This table shows the mean nearest-neighbour distance, work function, surface energy and density of states near the Fermi level of 12 films with (10-10) faces. None of the values is measured: all were calculated in VASP with PBE.

| crystal | crystal structure | film | mean nearest-neighbour distance (Å) | work function (eV) | surface energy (J/m²) | DOS within 0.2 eV of the Fermi level (states/eV per atom) |
|---|---|---|---|---|---|---|
| MnCdTe2(10-10) | P-3m1 | 7.3 Å | 2.861 | 4.793 | 0.2 | 0.37 |
| NiTe(10-10) | NiAs type | 13.8 Å | 2.623 | 4.645 | 0.4 | 0.65 |
| Mg5Ge(10-10) | R32 | 6.3 Å | 2.814 | 3.709 | 0.6 | 0.46 |
| Sc(10-10) | hcp | 8.6 Å | 3.139 | 3.511 | 1.2 | 2.00 |
| AgPt(10-10) | R-3m | 5.7 Å | 2.743 | 4.916 | 1.4 | 0.68 |
| Co2Pd(10-10) | CdI2 type | 11.4 Å | 2.441 | 4.745 | 1.8 | 1.09 |
| CoRh(10-10) | NiAs type | 9.2 Å | 2.521 | 4.792 | 1.9 | 1.34 |
| Cu5W(10-10) | P6_322 | 7.8 Å | 2.490 | 4.176 | 2.0 | 0.86 |
| Al3Ni2(10-10) | P-3m1 | 3.5 Å | 2.398 | 4.412 | 2.1 | 0.70 |
| FeNi(10-10) | R-3m | 4.4 Å | 2.409 | 4.565 | 2.2 | 1.18 |
| CoRu(10-10) | P-3m1 | 4.6 Å | 2.473 | 4.826 | 2.4 | 1.42 |
| Hf2NbN3(10-10) | P-3m1 | 8.3 Å | 2.116 | 3.995 | 2.4 | 0.47 |

The mean nearest-neighbour distance and the surface energy tend to move in opposite directions: where the mean nearest-neighbour distance is larger, the surface energy is mostly lower. We should not read too much into this tendency. For CoRu(10-10) the mean nearest-neighbour distance is 2.473 Å and for Al3Ni2(10-10) it is 2.398 Å, so CoRu(10-10) has the larger mean nearest-neighbour distance. Its surface energy, however, is higher, at 2.4 J/m² against 2.1 J/m². A further exception is Sc(10-10) compared with NiTe(10-10): its mean nearest-neighbour distance is larger (3.139 Å against 2.623 Å), yet its surface energy is higher (1.2 J/m² against 0.4 J/m²). The mean nearest-neighbour distance ranges from 2.116 Å for Hf2NbN3(10-10) to 3.139 Å for Sc(10-10).